## Worked example on point defects in crystals that contain carbon: outward shift of the neighbours and maximum shift of a host atom

In the table, 10 point defects in crystals that contain carbon appear with their outward shift of the neighbours and maximum shift of a host atom. Each value was calculated with GFN1-xTB in tblite.

\begin{tabular}{lrrrr}
\hline
crystal & crystal structure & defect & mean outward shift of neighbours (Å) & max. shift of a host atom (Å) \\
\hline
Ti2CN & R-3m & N-on-C antisite, cell of 28 atoms & 0.01 & 0.03 \\
Ti4CN3 & R-3m & C vacancy, cell of 31 atoms & -0.03 & 0.03 \\
Ti5CN4 & R-3m & N-on-C antisite, cell of 40 atoms & 0.00 & 0.03 \\
Si6Ge5C & P3m1 & Ge-on-Si antisite (site 2 of 6), cell of 36 atoms & 0.03 & 0.04 \\
NbSi3C4 & P3m1 & C vacancy (site 1 of 4), cell of 31 atoms & 0.00 & 0.05 \\
Ti8CN3 & P-4m2 & N vacancy (site 2 of 2), cell of 23 atoms & -0.02 & 0.08 \\
SiC & Cmc2\_1 & Si vacancy (site 1 of 2), +2\% biaxial strain in the (11-20) plane, cell of 31 atoms & 0.24 & 0.28 \\
Si3Ge5C4 & Pm & Si-on-C antisite (site 3 of 4), cell of 24 atoms & 0.25 & 0.41 \\
Ge3C & R3m & Ge-on-C antisite, cell of 28 atoms & 0.31 & 0.64 \\
Si6SnC & R3m & C vacancy, cell of 31 atoms & 0.38 & 1.49 \\
\hline
\end{tabular}

On the whole, the outward shift of the neighbours was larger where the maximum shift of a host atom was larger. One exception was the N vacancy in Ti8CN3. Its maximum shift of a host atom of 0.08 Å was larger than the 0.03 Å of the N-on-C antisite in Ti2CN, but its outward shift of the neighbours of −0.02 Å was smaller than the 0.01 Å of the N-on-C antisite in Ti2CN. We split the table into the 4 crystals that contain titanium and the others. The mean maximum shift of a host atom was 0.04 Å for the first group and 0.48 Å for the second.